### Table of minimum direct gaps for crystals that contain calcium

Below are 11 crystals that contain calcium with their minimum direct gaps. The values come from calculations with TASK, run in VASP 6.6.1. Before these calculations, the structures were relaxed with r2SCAN. The column for mean atomic mass follows directly from each formula.

| crystal | structure | minimum direct gap (eV) | mean atomic mass (u) |
|---|---|---|---|
| Ca2GaCuTe4 | I-42m | 1.68 | 90.5 |
| Ca4Bi2O | I4/mmm | 2.18 | 84.9 |
| CaInAsSe | R3m | 1.34 | 77.2 |
| CaHgO2 | R-3m | 3.98 | 68.2 |
| CaAlSbS | R3m | 2.92 | 55.2 |
| Ca2TaN3 | C2/m | 2.30 | 50.5 |
| Ca3HfTiO7 | I4mm | 2.97 | 38.2 |
| CaNbVO6 | Cm | 3.20 | 31.1 |
| CaF2 | fluorite | 10.52 | 26.0 |
| CaF2 | P-62m | 9.45 | 26.0 |
| CaMgC2O6 | R-3 | 6.97 | 18.4 |

Crystals with a larger minimum direct gap mostly have a lower mean atomic mass. One exception is CaHgO2. It has a larger minimum direct gap than Ca2TaN3 (3.98 eV against 2.30 eV), but a higher mean atomic mass (68.2 u against 50.5 u).

Whether all of these crystals can be made is not settled by these calculations. Some are only on paper.